Formation energy, net spin moment per atom and volume per atom of crystals that contain germanium

The table lists the formation energy, net spin moment per atom and volume per atom of 14 crystals that contain germanium, calculated with PBE+U in VASP. The mean atomic mass column follows directly from each formula and was not calculated.

```
crystal                formation energy (eV/atom)  mean atomic mass (u)  net moment per atom (μB)  volume per atom (Å³)
Na2Ni2Ge2O7 (Ama2)                         -1.828                  32.4                      0.31                  13.7
Mn3NiGe2O8 (Imma)                          -1.980                  35.5                      0.21                  11.5
NaCoGeO4 (P6_222)                          -1.757                  31.2                      0.19                  15.5
Li6Mn2GeF18 (P321)                         -2.937                  21.0                      0.22                  10.9
Ca8VGe2O14 (C2)                            -2.999                  29.6                      0.04                  13.4
FeGeO3 (C2/c)                              -1.916                  35.3                      0.00                  11.9
GdNiCu8Ge2 (I4_1/amd)                      -0.156                  72.5                      0.61                  14.0
Rb6FeGe2O8 (P-1)                           -1.945                  49.5                      0.23                  21.4
CrGePbO5 (C2/c)                            -1.948                  51.5                      0.25                  13.0
Cr2FeGe2O8 (P2_1/c)                        -2.084                  33.3                      0.15                  11.7
MnTlGe2O6 (C2/c)                           -1.869                  50.1                      0.40                  13.8
Eu5Ge3B (P6_3/mcm)                         -0.179                 109.8                      4.07                  28.2
EuTiGe2 (Cmmm)                             -0.445                  86.3                      1.77                  22.1
ZnFeGeO4 (Pnma)                            -1.857                  36.8                      0.00                  11.9
```

Values of formation energy range from -2.999 eV/atom for Ca8VGe2O14 to -0.156 eV/atom for GdNiCu8Ge2. The formation energy and the volume per atom broadly move together: crystals with a higher formation energy generally have a larger volume per atom. For Na2Ni2Ge2O7 and Rb6FeGe2O8 the order is different: Na2Ni2Ge2O7 has the higher formation energy (-1.828 eV/atom versus -1.945 eV/atom), while its volume per atom (13.7 Å³) is smaller than that of Rb6FeGe2O8 (21.4 Å³). Another exception is Mn3NiGe2O8. Although it has a higher formation energy than Ca8VGe2O14 (-1.980 eV/atom compared with -2.999 eV/atom), its volume per atom of 11.5 Å³ is smaller than the 13.4 Å³ found for Ca8VGe2O14. Splitting the table, the 10 crystals that contain oxygen give a mean formation energy of -2.018 eV/atom, and the rest give -0.929 eV/atom. The formation energy is almost equal for FeGeO3 and Rb6FeGe2O8, at -1.916 eV/atom and -1.945 eV/atom, yet their volume per atom differs clearly, 11.9 Å³ against 21.4 Å³.